Computed maximum shift of a host atom and outward shift of the neighbours for silicon vacancies in crystals that contain carbon

The following table gives calculated values for 10 silicon vacancies in crystals that contain carbon. The maximum shift of a host atom and outward shift of the neighbours were computed with PET-OMat-S+D3(BJ), and all runs were performed with UPET.

```
crystal	crystal structure	defect	max. shift of a host atom (Å)	mean outward shift of neighbours (Å)
SiC	zinc blende	Si vacancy, cell of 53 atoms	0.1	0.14
Si5SnC6	P3m1	Si vacancy (site 3 of 5), cell of 47 atoms	0.2	0.19
Si3SnC4	P3m1	Si vacancy (site 2 of 3), −1.5% biaxial strain in the (0001) plane, cell of 31 atoms	0.2	0.12
Si4PbC5	R3m	Si vacancy (site 4 of 4), cell of 29 atoms	0.2	0.22
Si4SnC5	P3m1	Si vacancy (site 3 of 4), cell of 29 atoms	0.4	0.30
SiSnC2	P3m1	Si vacancy (site 1 of 3), cell of 35 atoms	0.5	0.35
Si7SnC8	Pm	Si vacancy (site 5 of 7), cell of 31 atoms	0.8	0.29
Si2SnC3	Cm	Si vacancy (site 1 of 4), cell of 23 atoms	0.9	0.42
Si6GeC5	P31m	Si vacancy (site 1 of 3), cell of 35 atoms	1.8	0.03
TiSiC2	P3m1	Si vacancy, cell of 35 atoms	2.1	-0.77
```

The largest outward shift of the neighbours in the table belongs to the Si vacancy in Si2SnC3 (0.42 Å), the smallest to the Si vacancy in TiSiC2 (-0.77 Å). Within this set of crystals, the maximum shift of a host atom gives no reliable indication of the outward shift of the neighbours. The 6 crystals that contain tin have a mean outward shift of the neighbours of 0.28 Å, compared with -0.10 Å for the others.